**Computed formation energy and bulk modulus of crystals of three elements**

We calculated formation energy and bulk modulus for 8 crystals of three elements with MACE-MPA-0+D3(BJ) in MACE, and the results are collected in the table below.

| crystal | structure | formation energy (eV/atom) | bulk modulus (GPa) |
|---|---|---|---|
| TaFeSb | half-Heusler | -0.2384 | 248 |
| AlInO3 | R-3c | -2.4515 | 189 |
| YAlO3 | P6_3/mmc | -3.4613 | 177 |
| ScIn3O6 | R3 | -2.2745 | 163 |
| TaNbSb2 | Imm2 | -0.0613 | 163 |
| Mg3Be2O5 | Imm2 | -2.7530 | 122 |
| GaAlSb2 | Pmn2_1 | -0.1017 | 58 |
| CaMg2I6 | C2/m | -1.5892 | 16 |

TaNbSb2 comes out on top for formation energy with -0.0613 eV/atom, while YAlO3 sits at the bottom with -3.4613 eV/atom. We could not find any clear link between formation energy and bulk modulus in these results.